The table lists gap between filled and empty levels and outward shift of the neighbours for 17 point defects in crystals that contain oxygen, calculated with PBEsol in the unnamed code.

```
crystal       crystal structure                                             defect  gap between filled and empty levels (eV)  mean outward shift of neighbours (Å)
HfGeO4                   P6_3mc          O vacancy (site 2 of 2), cell of 35 atoms                                       3.8                                 -0.34
Cu2O                      Pn-3m                        O vacancy, cell of 23 atoms                                       0.9                                 -0.32
Mg2AlInP2O10               P2_1         O vacancy (site 5 of 10), cell of 31 atoms                                       3.4                                 -0.23
CaCdSi2O6                  C2/c          O vacancy (site 1 of 3), cell of 39 atoms                                       3.3                                 -0.22
CaSO4                    Pmn2_1          O vacancy (site 1 of 3), cell of 23 atoms                                       5.2                                 -0.19
Mg4SiGeO8                   I-4         O vacancy (next to 1 Si), cell of 27 atoms                                       2.6                                 -0.16
NaHO                     P2_1/m                       Na vacancy, cell of 23 atoms                                       0.0                                 -0.15
ScZn3GaO6                   R3m          O vacancy (site 3 of 6), cell of 32 atoms                                       0.8                                 -0.13
GaInO3                       Cm  Ga-on-In antisite (6-fold site), cell of 30 atoms                                       1.3                                 -0.03
CdSO4                    Pmn2_1                       Cd vacancy, cell of 23 atoms                                       0.0                                  0.03
Ga3PO7                      R3m          O vacancy (3-fold site), cell of 32 atoms                                       2.7                                  0.03
Li3Al2GaO6                 C2/m         Li vacancy (site 1 of 2), cell of 47 atoms                                       0.0                                  0.06
TiSnPb2O6                  P4mm                Pb-on-Sn antisite, cell of 40 atoms                                       1.8                                  0.06
Ba2TiSnO6                  Amm2                       Sn vacancy, cell of 39 atoms                                       0.0                                  0.12
ScHfTaO6                 P4_2nm                       Hf vacancy, cell of 35 atoms                                       0.0                                  0.21
Cd2SnO4                    Pbam                       Sn vacancy, cell of 27 atoms                                       0.0                                  0.22
Ba2LaSbO6                   R-3                       Sb vacancy, cell of 39 atoms                                       0.0                                  0.25
```

Crystals with a larger outward shift of the neighbours mostly have a smaller gap between filled and empty levels. The Pb-on-Sn antisite in TiSnPb2O6 is an exception: its outward shift of the neighbours is larger than that of the Na vacancy in NaHO (0.06 Å against -0.15 Å), yet its gap between filled and empty levels is larger (1.8 eV against 0.0 eV). The O vacancy in Ga3PO7 and the O vacancy in Cu2O also depart from the tendency: the outward shift of the neighbours of the O vacancy in Ga3PO7 is larger (0.03 Å against -0.32 Å), but its gap between filled and empty levels is larger (2.7 eV against 0.9 eV). Of all entries, the Sb vacancy in Ba2LaSbO6 has the largest outward shift of the neighbours and the O vacancy in HfGeO4 the smallest outward shift of the neighbours, at 0.25 Å and -0.34 Å.